The table lists the c-axis Drude plasma energy, product of resistivity and mean free path and mean nearest-neighbour distance of 9 elemental crystals, calculated with WC in SIESTA 5.4.2.

```
crystal        c-axis Drude plasma energy (eV)  resistivity × mean free path (×10⁻¹⁶ Ω m²)  mean nearest-neighbour distance (Å)
Al (hcp)                                 13.23                                        4.77                                2.836
In (I4/mmm)                              10.26                                        7.14                                3.301
Ag (hcp)                                  9.15                                        8.30                                2.867
Sn (I4_1/amd)                             8.50                                        8.37                                3.042
Zn (hcp)                                 11.06                                        9.09                                2.584
Li (bcc)                                  6.75                                        9.39                                2.967
Mg (hcp)                                  8.20                                        9.62                                3.161
Cd (hcp)                                  8.88                                       12.24                                2.971
Na (bcc)                                  6.20                                       14.05                                3.617
```

The c-axis Drude plasma energy ranges from 6.20 eV for Na to 13.23 eV for Al. Where the c-axis Drude plasma energy is higher, the product of resistivity and mean free path is usually smaller. Zn and Ag run against this tendency: Zn has the higher c-axis Drude plasma energy (11.06 eV against 9.15 eV), yet its product of resistivity and mean free path is larger (9.09 ×10⁻¹⁶ Ω m² against 8.30 ×10⁻¹⁶ Ω m²).